Crystals that contain caesium, elastic constant C13 and mean nearest-neighbour distance from calculation

Listed are 6 crystals that contain caesium with their elastic constant C13 and mean nearest-neighbour distance, as calculated with PET-OMat-S in UPET 0.3.1.

| crystal | structure | C13 (GPa) | mean nearest-neighbour distance (Å) |
|---|---|---|---|
| Cs2CdPbBr5Cl | P4/mmm | 10 | 3.07 |
| Cs2CdPbBr2Cl4 | P4/mmm | 11 | 2.97 |
| CsZrCl3 | P6_3/mmc | 12 | 2.87 |
| CsNaSnN2 | P-4m2 | 18 | 2.45 |
| CsYZr2O6 | P4/mmm | 81 | 2.23 |
| CsYCr2O6 | P4/mmm | 81 | 2.09 |

Crystals with a larger mean nearest-neighbour distance generally have a lower elastic constant C13. Cs2CdPbBr5Cl has the largest mean nearest-neighbour distance in the table, at 3.07 Å, and CsYCr2O6 the smallest, at 2.09 Å.